The table lists the density, mean nearest-neighbour distance, effective electron mass and formation energy of 12 crystals of space group P3m1, as calculated with r2SCAN in GPAW.

| crystal | density (g/cm³) | mean nearest-neighbour distance (Å) | electron mass (mₑ) | formation energy (eV/atom) |
|---|---|---|---|---|
| Cd4TeSe2S | 5.43 | 2.64 | 0.10 | -0.698 |
| Al2SbAs | 3.99 | 2.53 | 0.13 | -0.407 |
| MgCdTe2 | 4.73 | 2.81 | 0.14 | -0.809 |
| Zn2CdHgS4 | 5.28 | 2.40 | 0.15 | -0.732 |
| Zn4Te2SeS | 5.29 | 2.47 | 0.16 | -0.692 |
| MgZnCd4S6 | 4.24 | 2.47 | 0.19 | -0.975 |
| ScAlInN3 | 5.87 | 2.18 | 0.29 | -1.056 |
| Al6As5P | 3.48 | 2.44 | 0.32 | -0.651 |
| CdPbSe2 | 5.91 | 2.72 | 0.37 | -0.576 |
| ScCuNF | 4.04 | 1.95 | 0.57 | -1.594 |
| HfSi2GeO8 | 2.87 | 1.66 | 0.62 | -2.684 |
| LaLuO3 | 8.21 | 2.28 | 1.17 | -3.676 |

Among the crystals listed, LaLuO3 has the largest effective electron mass, at 1.17 mₑ, and Cd4TeSe2S the smallest, at 0.10 mₑ. Crystals with a larger effective electron mass tend to have a smaller mean nearest-neighbour distance. This tendency is not followed by CdPbSe2 and Zn2CdHgS4. Although CdPbSe2 has the larger effective electron mass (0.37 mₑ against 0.15 mₑ), its mean nearest-neighbour distance is larger (2.72 Å against 2.40 Å).